# Calculated density of states near the Fermi level and density for crystals that contain palladium

The following 13 crystals that contain palladium were calculated with PBEsol in Quantum ESPRESSO. The table gives their density of states near the Fermi level and density. The column for mean atomic mass is derived from the formula of each crystal and involves no calculation.

\begin{tabular}{lrrr}
\hline
crystal & mean atomic mass (u) & DOS within 0.2 eV of the Fermi level (states/eV per atom) & density (g/cm³) \\
\hline
PdPt3 (P4/mmm) & 172.9 & 1.78 & 19.340 \\
PdPt3Mo2 (Pmm2) & 147.3 & 0.61 & 16.575 \\
LaPd2Sb2 (P4/nmm) & 119.1 & 0.36 & 8.840 \\
Ag6AuPd (P4/mmm) & 118.8 & 0.23 & 12.051 \\
In2Pd (antifluorite) & 112.0 & 0.38 & 8.730 \\
YPd3 (Cu3Au type) & 102.0 & 0.58 & 10.131 \\
Pd4Se (P-42\_1c) & 100.9 & 0.45 & 10.892 \\
Au2PdPbO4 (I-4m2) & 96.4 & 0.37 & 11.554 \\
AlCd2Pd (Pm) & 89.6 & 0.36 & 8.146 \\
Cu2PdSn (P2\_1/m) & 88.1 & 0.35 & 10.104 \\
Cu3Pd3Si2 (Pmmm) & 70.8 & 0.54 & 9.194 \\
Li2MgMnPd4 (R-3m) & 64.9 & 0.25 & 7.752 \\
Mg3Pd2 (P-3m1) & 57.2 & 0.38 & 5.151 \\
\hline
\end{tabular}

The largest and smallest values of density are found for PdPt3 (19.340 g/cm³) and Mg3Pd2 (5.151 g/cm³) respectively. Crystals with a higher density tend to have a higher mean atomic mass as well, though not without exception. The tendency does not hold for Au2PdPbO4 and LaPd2Sb2. Although Au2PdPbO4 has a higher density (11.554 g/cm³ against 8.840 g/cm³), its mean atomic mass is lower (96.4 u against 119.1 u). The lower density of LaPd2Sb2 compared with Au2PdPbO4 comes from looser packing, not lighter atoms. The volume per atom is 22.36 Å³ for LaPd2Sb2 and 13.86 Å³ for Au2PdPbO4, while the mean atomic mass of LaPd2Sb2 is the higher.